# Longitudinal speed of sound and mean nearest-neighbour distance of crystals of four elements

This table gives calculated longitudinal speed of sound and mean nearest-neighbour distance for 13 crystals of four elements. The calculations used r2SCAN and were run in the unnamed code.

```
crystal               longitudinal speed of sound (km/s)  mean nearest-neighbour distance (Å)
MgZnSi4O10 (Amm2)                                   8.98                                1.728
Ta3Mo3C5N (P2)                                      7.27                                2.203
Cs2TaNbO6 (P4/mmm)                                  6.87                                2.226
Ta2NbCN2 (Amm2)                                     6.78                                2.099
Al6Cu3PtRu2 (P4/mmm)                                5.90                                2.573
Ba2InOsO6 (Fm-3m)                                   5.87                                2.177
Hf3Al2WC2 (P3m1)                                    5.51                                2.381
Ga4In2As3P3 (P1)                                    5.17                                2.421
GaIn3As2P2 (Amm2)                                   4.71                                2.504
MgCdSeS (Pmm2)                                      4.42                                2.515
ZnAg2SnS4 (I-42m)                                   4.24                                2.411
YCd4BiO4 (P4/mmm)                                   4.03                                2.323
BaCaLi2Bi2 (P-3m1)                                  3.42                                3.065
```

The longitudinal speed of sound is highest for MgZnSi4O10 (8.98 km/s) and lowest for BaCaLi2Bi2 (3.42 km/s). Where the longitudinal speed of sound is higher, the mean nearest-neighbour distance is usually smaller. Compare Al6Cu3PtRu2 and YCd4BiO4. The longitudinal speed of sound is 5.90 km/s for Al6Cu3PtRu2 and 4.03 km/s for YCd4BiO4, so Al6Cu3PtRu2 has the higher longitudinal speed of sound. Still, its mean nearest-neighbour distance of 2.573 Å is larger than the 2.323 Å of YCd4BiO4. The mean longitudinal speed of sound is 6.97 km/s among the 3 crystals that contain tantalum and 5.22 km/s among the others.